Table: density and band gap of crystals of space group R3m

Entries: 16 crystals of space group R3m. Columns: density and band gap, as calculated with r2SCAN in GPAW.

\begin{tabular}{lrr}
\hline
crystal & density (g/cm³) & band gap (eV) \\
\hline
NaCSN & 1.7 & 4.149 \\
MgAlSbTe & 4.0 & 1.883 \\
KIO3 & 4.0 & 2.861 \\
ZnGaPS & 4.1 & 2.278 \\
Y2CdP2Br2 & 4.1 & 0.766 \\
AlCdSbS & 4.5 & 0.673 \\
Ga2AsP & 4.7 & 1.450 \\
LiBTe2 & 4.8 & 0.000 \\
ZnGeAs2 & 5.3 & 0.000 \\
InBSbAs & 5.8 & 0.308 \\
ZnHgS2 & 6.0 & 0.825 \\
SrHfO2 & 6.6 & 0.637 \\
Mg2AuN & 7.5 & 0.000 \\
TaCoSi2Ge2 & 7.9 & 0.000 \\
HfTiCN & 9.5 & 0.000 \\
TiTaW5Mo & 16.0 & 0.000 \\
\hline
\end{tabular}

Crystals with a higher density mostly have a smaller band gap. The comparison between SrHfO2 and LiBTe2 breaks the pattern. The density is 6.6 g/cm³ for SrHfO2 and 4.8 g/cm³ for LiBTe2, but the band gap of SrHfO2, 0.637 eV, is larger than the 0.000 eV found for LiBTe2. Of all entries, TiTaW5Mo has the highest density at 16.0 g/cm³, while NaCSN has the lowest at 1.7 g/cm³.